### Exercise: minimum direct gap, volume per atom and formation energy for a set of crystals of four elements

We calculated the minimum direct gap, volume per atom and formation energy for 15 crystals of four elements with PBE in Quantum ESPRESSO. The results are given in the table.

| crystal | minimum direct gap (eV) | volume per atom (Å³) | formation energy (eV/atom) |
|---|---|---|---|
| Al3Ga2In3N8 (P3m1) | 0.5 | 12.862 | −0.504 |
| Si2GeSnO8 (Pmmm) | 1.9 | 9.578 | −1.930 |
| Cs4RbBr2Cl3 (P4/mmm) | 4.4 | 38.138 | −1.909 |
| Zr2TiSiO8 (Cmm2) | 2.2 | 11.092 | −2.996 |
| YAl2Ga2N5 (Cm) | 1.9 | 10.508 | −0.710 |
| SrCaPt3O8 (R3m) | 0.9 | 14.116 | −1.355 |
| ZnCdW2O8 (P2) | 3.0 | 12.324 | −1.865 |
| Al2GaInP4 (Cm) | 1.6 | 22.125 | −0.471 |
| Ba6GeTeN2 (P-6m2) | 0.4 | 33.381 | −0.753 |
| YSc2Al2N5 (C2/m) | 1.6 | 11.026 | −1.453 |
| Ba2TaBiO6 (Fm-3m) | 2.7 | 16.273 | −2.502 |
| LiYTeO (P3m1) | 0.7 | 21.512 | −1.859 |
| AlGa3In2N6 (Pm) | 0.6 | 12.963 | −0.352 |
| YScAlN3 (P3m1) | 1.5 | 11.537 | −1.471 |
| Li2TaNbO6 (R-3) | 3.0 | 10.847 | −2.629 |

Of all entries, AlGa3In2N6 had the highest formation energy (−0.352 eV/atom) and Zr2TiSiO8 the lowest formation energy (−2.996 eV/atom). When the crystals were compared by minimum direct gap and by formation energy, a larger minimum direct gap was mostly matched by a lower formation energy. This did not hold for YAl2Ga2N5 and LiYTeO. Although the minimum direct gap was larger for YAl2Ga2N5 (1.9 eV) than for LiYTeO (0.7 eV), the formation energy of YAl2Ga2N5 (−0.710 eV/atom) was higher than that of LiYTeO (−1.859 eV/atom). The 4 crystals that contain gallium had a mean formation energy of −0.509 eV/atom, against −1.884 eV/atom for the rest.